The table below lists the shear modulus and maximum zone-centre phonon frequency without LO shift of 17 crystals that contain tantalum, all calculated with MACE-MPA-0 in MACE 0.3.16.

| crystal | shear modulus (GPa) | max. phonon at Γ, no LO shift (cm⁻¹) |
|---|---|---|
| TaNb3N4 (C2) | 156.1 | 537 |
| HfTa3O8 (Cmmm) | 74.3 | 592 |
| TaNb2Al9 (Immm) | 116.5 | 371 |
| CsLiTa2O6 (R3m) | 30.4 | 845 |
| Ta4BrN (P4mm) | 23.6 | 383 |
| TiTaNbAl9 (Fmm2) | 106.1 | 372 |
| Li5TaSe5 (C2/m) | 16.1 | 352 |
| TaMo (Cmmm) | 83.3 | 208 |
| TaNbSe8 (P422) | 32.1 | 214 |
| K2TaBiO6 (Fm-3m) | 86.1 | 753 |
| TaNb2VO8 (P2/m) | 62.0 | 691 |
| Ta3NbC4 (Cmmm) | 207.2 | 681 |
| Ta2Mo2CN (I-4m2) | 74.1 | 454 |
| Ta2W2CN3 (P3m1) | 124.3 | 512 |
| Ta2MoSi6 (C222) | 168.0 | 402 |
| TaAl2Ni (I-4m2) | 48.9 | 341 |
| TaAlC2 (P4/mmm) | 118.0 | 462 |

No other crystal in the table reaches the shear modulus of Ta3NbC4, 207.2 GPa, and none falls below that of Li5TaSe5, 16.1 GPa. In this table, maximum zone-centre phonon frequency without LO shift and shear modulus show no clear relation. The maximum zone-centre phonon frequency without LO shift of TaNb2VO8 is 691 cm⁻¹, almost that of Ta3NbC4, 681 cm⁻¹. Their shear moduli, 62.0 GPa and 207.2 GPa, are clearly apart. A mean shear modulus of 130.9 GPa for the 4 crystals that contain carbon stands against 77.2 GPa for all the others.